Each row is one of 11 crystals of space group P4/mmm. The columns give minimum optical phonon frequency, elastic constant C44 and volume per atom. Every value was calculated with SevenNet-0, using SevenNet.

```
crystal	min. optical phonon at Γ (cm⁻¹)	C44 (GPa)	volume per atom (Å³)
Ag6AuPd	57	24	17.715
Ba2LiAlO4	84	24	15.562
Mn2FeSnC	69	35	11.912
La2VAlO6	12	41	11.762
TaCu2Rh	97	45	14.029
TiAl2Cu	117	50	14.867
Al2RhRu	67	63	13.579
CaV2PbO6	-80	64	11.824
MnFe3Ni12	67	77	11.102
TaNbC2	87	93	11.344
Co6WMo	101	107	11.623
```

No clear trend links the minimum optical phonon frequency to the elastic constant C44 here. The minimum optical phonon frequency spans from -80 cm⁻¹ for CaV2PbO6 to 117 cm⁻¹ for TiAl2Cu. The 3 crystals that contain oxygen have a mean minimum optical phonon frequency of 5 cm⁻¹. The others average 83 cm⁻¹. Read negative phonon frequencies in the table as imaginary frequencies. Their presence means that the structure is not stable in this form.